Calculated density of states near the Fermi level, maximum atomic spin moment and mean nearest-neighbour distance for crystals of space group P4/mmm

Below are the calculated density of states near the Fermi level, maximum atomic spin moment and mean nearest-neighbour distance of 6 crystals of space group P4/mmm. The calculations used PBE as implemented in VASP. The mean atomic mass is not a result of the calculations, but follows directly from the chemical formula.

```json
[
  {"crystal": "La2VAlO6", "DOS within 0.2 eV of the Fermi level (states/eV per atom)": 0.229, "mean atomic mass (u)": 45.17, "max. spin moment of an atom (μB)": 1.6, "mean nearest-neighbour distance (Å)": 2.0700},
  {"crystal": "ScMn2CuS4", "DOS within 0.2 eV of the Fermi level (states/eV per atom)": 0.478, "mean atomic mass (u)": 43.33, "max. spin moment of an atom (μB)": 1.3, "mean nearest-neighbour distance (Å)": 2.3481},
  {"crystal": "ScFe2CuS4", "DOS within 0.2 eV of the Fermi level (states/eV per atom)": 0.604, "mean atomic mass (u)": 43.55, "max. spin moment of an atom (μB)": 2.0, "mean nearest-neighbour distance (Å)": 2.3741},
  {"crystal": "Mn3Co2Ni", "DOS within 0.2 eV of the Fermi level (states/eV per atom)": 0.785, "mean atomic mass (u)": 56.90, "max. spin moment of an atom (μB)": 3.3, "mean nearest-neighbour distance (Å)": 2.4878},
  {"crystal": "CoNiRu2", "DOS within 0.2 eV of the Fermi level (states/eV per atom)": 1.552, "mean atomic mass (u)": 79.94, "max. spin moment of an atom (μB)": 1.6, "mean nearest-neighbour distance (Å)": 2.5314},
  {"crystal": "MnAlRu6", "DOS within 0.2 eV of the Fermi level (states/eV per atom)": 1.180, "mean atomic mass (u)": 86.04, "max. spin moment of an atom (μB)": 1.9, "mean nearest-neighbour distance (Å)": 2.6466}
]
```

The highest density of states near the Fermi level in the table belongs to CoNiRu2 (1.552 states/eV per atom), the lowest to La2VAlO6 (0.229 states/eV per atom). There is a general tendency for a higher density of states near the Fermi level to go with a larger mean nearest-neighbour distance. A departure from this pattern is seen for CoNiRu2 and MnAlRu6. Their densities of states near the Fermi level are 1.552 states/eV per atom and 1.180 states/eV per atom, so CoNiRu2 has the higher density of states near the Fermi level, but the mean nearest-neighbour distances are 2.5314 Å and 2.6466 Å, so the mean nearest-neighbour distance of CoNiRu2 is smaller.